# Work function and density of states near the Fermi level for a set of films that contain silicon

The table lists work function and density of states near the Fermi level for 10 films that contain silicon. All values were obtained from RPBE calculations in VASP. The structures used here come from relaxations with PBEsol.

```
crystal,crystal structure,film,work function (eV),DOS within 0.2 eV of the Fermi level (states/eV per atom)
Ti3Co2NiSi3(110),Amm2,6.9 Å,4.0,0.852
Ti2SiC(010),Pmc2_1,14.1 Å,4.1,0.510
TiVSi2(100),Immm,5.1 Å,4.0,0.741
PdPtSiGe(010),P2_1/m,7.2 Å,4.5,0.361
NiPdSi2(010),Pmn2_1,16.1 Å,4.7,0.400
TiNiSi2(100),Pmn2_1,7.6 Å,4.2,0.458
HfTiSi4(010),Amm2,7.2 Å,4.4,0.661
Zr2Si(101),I4/mcm,8.2 Å,3.2,0.863
Pd2SiGe(100),P2_1,14.8 Å,4.4,0.350
TiPtSi2(100),Pmn2_1,8.0 Å,4.3,0.473
```

A higher density of states near the Fermi level mostly goes with a smaller work function, though not in every case. This does not hold for HfTiSi4(010) and TiNiSi2(100): HfTiSi4(010) has the higher density of states near the Fermi level (0.661 states/eV per atom against 0.458 states/eV per atom), but its work function is larger (4.4 eV against 4.2 eV). We find the smallest work function for Zr2Si(101), 3.2 eV, and the largest for NiPdSi2(010), 4.7 eV.